Below, 18 point defects in crystals that contain tungsten are listed together with their defect formation energy and density of states near the Fermi level. All values were obtained from calculations with PBE in GPAW.

| crystal | crystal structure | defect | defect formation energy (eV) | DOS within 0.4 eV of the Fermi level (states/eV per atom) |
|---|---|---|---|---|
| WP | WC type | P vacancy, cell of 35 atoms | 1.83 | 0.482 |
| TaWB2 | R-3m | W vacancy, cell of 27 atoms | 4.36 | 0.299 |
| Ta7W | Im-3m | W vacancy, cell of 31 atoms | 3.34 | 1.199 |
| Al5CuWMo | Cmmm | Mo-on-W antisite, +1.5% biaxial strain in the (110) plane, cell of 32 atoms | -0.51 | 0.196 |
| W3Si5Ge | Cm | C interstitial, cell of 28 atoms | 4.07 | 0.242 |
| WSi2 | I4/mmm | Si vacancy, cell of 26 atoms | 2.46 | 0.336 |
| Al12W | Im-3 | W-on-Al antisite, cell of 26 atoms | 2.00 | 0.387 |
| W3MoSi7Ge | Amm2 | Mo-on-W antisite (next to 10 Si), cell of 24 atoms | -0.48 | 0.154 |
| W2MoSi6 | C2/m | Si vacancy (next to 3 Mo, 5 Si and 2 W), cell of 26 atoms | 2.62 | 0.346 |
| ZrWBC | R3m | W-on-Zr antisite, cell of 28 atoms | 1.99 | 0.352 |
| WMoSi2 | P-6m2 | Si vacancy, cell of 35 atoms | 3.55 | 0.512 |
| TaNbWP3 | P3m1 | W vacancy, cell of 23 atoms | 2.60 | 0.382 |
| WSiGe | I4mm | W vacancy, cell of 26 atoms | 2.11 | 0.210 |
| NbWB4 | P-6m2 | B vacancy (site 2 of 6), cell of 47 atoms | 2.88 | 0.273 |
| Hf2AlW2C3 | P-3m1 | W-on-Hf antisite (3-fold site), cell of 48 atoms | 1.15 | 0.368 |
| WSiC2 | P3m1 | C-on-W antisite (site 2 of 2), cell of 32 atoms | 1.95 | 0.307 |
| WMoSi3Ge | P4mm | W-on-Ge antisite, cell of 24 atoms | 2.79 | 0.323 |
| W3Si4Ge2 | I4/mmm | Ge vacancy, cell of 35 atoms | 1.61 | 0.286 |

The defect formation energy and the density of states near the Fermi level vary largely independently of each other in the table. The density of states near the Fermi level ranges from 0.154 states/eV per atom for the Mo-on-W antisite in W3MoSi7Ge to 1.199 states/eV per atom for the W vacancy in Ta7W.

Defect energies are stated for neutral defects, with atoms exchanged with the pure elements.